### Distance to the site's neighbours, maximum gap near the Fermi level and change in volume per atom across point defects in crystals that contain gallium

For 19 point defects in crystals that contain gallium I calculated the distance to the site's neighbours, maximum gap near the Fermi level and change in volume per atom with LDA, using CP2K, and collected the results below.

| crystal | crystal structure | defect | mean distance to neighbours (Å) | max. gap near the Fermi level (eV) | change in volume (%) |
|---|---|---|---|---|---|
| GaP | zinc blende | 12.5% Bi | 2.5447 | 0.44 | 6.00 |
| Ga2AsP | P-4m2 | 25% Se | 2.5206 | 0.48 | 1.51 |
| Ga2SeS | R3m | 25% Cd | 2.4827 | 0.29 | 2.17 |
| AlGa2In3P6 | P3m1 | 5.56% Ge | 2.5311 | 0.22 | 0.44 |
| Ga4As3P | R3m | 6.25% Zn | 2.3887 | 0.58 | -0.33 |
| Al3GaIn2Sb6 | Cm | 8.33% Te | 2.8263 | 0.38 | 1.49 |
| GaAgTe2 | I-42d | Hg-doped, cell of 32 atoms | 2.7719 | 0.21 | 0.89 |
| GaS | R-3m | Te-doped, cell of 52 atoms | 2.5844 | 1.36 | 1.98 |
| Al2Ga3As2P3 | R3m | Zn-doped, cell of 30 atoms | 2.3879 | 0.90 | -0.35 |
| AlGaInP3 | P3m1 | Si-doped, cell of 36 atoms | 2.2998 | 0.92 | -0.30 |
| GaN | Cmc2_1 | Mg-doped, +1.2% biaxial strain in the (11-20) plane, cell of 32 atoms | 2.0437 | 1.96 | 0.24 |
| Al5GaSb6 | Cm | 8.33% Te | 2.7308 | 0.89 | 0.76 |
| Al2Ga3As4P | R3m | 6.25% S | 2.4395 | 0.54 | -0.18 |
| Al2GaAs2P | I-4m2 | 10% Se | 2.5176 | 1.38 | 0.01 |
| Ga3In2P5 | Imm2 | Sn-doped, cell of 30 atoms | 2.5426 | 0.57 | 2.29 |
| Ga2In3P5 | I-4m2 | 20% Te | 2.7807 | 0.34 | 9.90 |
| GaAlP2 | Pm | 12.5% Zn | 2.3277 | 1.31 | -0.34 |
| AlGa4As5 | I-4 | Pb-doped, cell of 40 atoms | 2.6596 | 0.41 | 2.35 |
| Ga3AlAs4 | P-42m | Ge-doped, −1.2% biaxial strain in the (001) plane, cell of 32 atoms | 2.4806 | 0.55 | 0.71 |

Al3GaIn2Sb6 with 8.33% Te has the largest distance to the site's neighbours in the table at 2.8263 Å, and Mg-doped GaN the smallest at 2.0437 Å. On the whole, change in volume per atom goes up with distance to the site's neighbours: where the distance to the site's neighbours is larger, the change in volume per atom tends to be larger too. Compare Al3GaIn2Sb6 with 8.33% Te and GaP with 12.5% Bi: Al3GaIn2Sb6 with 8.33% Te has a distance to the site's neighbours of 2.8263 Å and GaP with 12.5% Bi one of 2.5447 Å, so Al3GaIn2Sb6 with 8.33% Te has the larger distance to the site's neighbours. Its change in volume per atom is smaller, though: 1.49 % for Al3GaIn2Sb6 with 8.33% Te, 6.00 % for GaP with 12.5% Bi. A further exception: Hg-doped GaAgTe2 has a larger distance to the site's neighbours than Sn-doped Ga3In2P5 (2.7719 Å and 2.5426 Å), and still its change in volume per atom of 0.89 % is smaller than the 2.29 % of Sn-doped Ga3In2P5. A similar distance to the site's neighbours doesn't mean a similar change in volume per atom. GaP with 12.5% Bi has 2.5447 Å and Al2GaAs2P with 10% Se has 2.5176 Å, but their change in volume per atom comes out at 6.00 % and 0.01 %.